We calculated the work function and density of states near the Fermi level of 12 films that contain silicon with RPBE, using GPAW, and the results are collected in the table. The crystal structures were relaxed beforehand with PBE.

```
crystal           crystal structure                     film  work function (eV)  DOS within 0.2 eV of the Fermi level (states/eV per atom)
Si3C(11-20)                     R3m                    6.8 Å                4.68                                                       0.26
Pt2SiGe(010)                 P2_1/m                    5.5 Å                4.66                                                       0.47
WMoSi2As2(100)                    –   8 Å, As at the surface                4.66                                                       0.75
Si2Ge3Sn6Pb(100)                 C2                    6.6 Å                4.44                                                       0.40
HfSi(10-10)                       –  13 Å, Si at the surface                4.38                                                       0.26
NiPdSiGe(100)                Pmn2_1                    7.0 Å                4.37                                                       0.38
WMoSi2Ge2(100)                    –   8 Å, Ge at the surface                4.31                                                       0.58
NbSi2(0001)                  P6_222                    4.4 Å                4.22                                                       0.61
HfSiTe(100)                  P4/nmm                    3.7 Å                4.20                                                       0.82
TiTaSi3Ge(100)                   C2                    8.5 Å                4.14                                                       0.53
Ta2Si(101)                   I4/mcm                    9.8 Å                3.86                                                       0.83
Al2WMoSi2(100)                    –   8 Å, Al at the surface                3.20                                                       0.77
```

The largest work function in the table belongs to Si3C(11-20), at 4.68 eV, and the smallest to Al2WMoSi2(100), at 3.20 eV. As a rule, though not a strict one, the crystals with a higher density of states near the Fermi level are those with a smaller work function. WMoSi2As2(100) does not fit this tendency: its density of states near the Fermi level is higher than that of NiPdSiGe(100) (0.75 states/eV per atom against 0.38 states/eV per atom), yet its work function is larger (4.66 eV against 4.37 eV).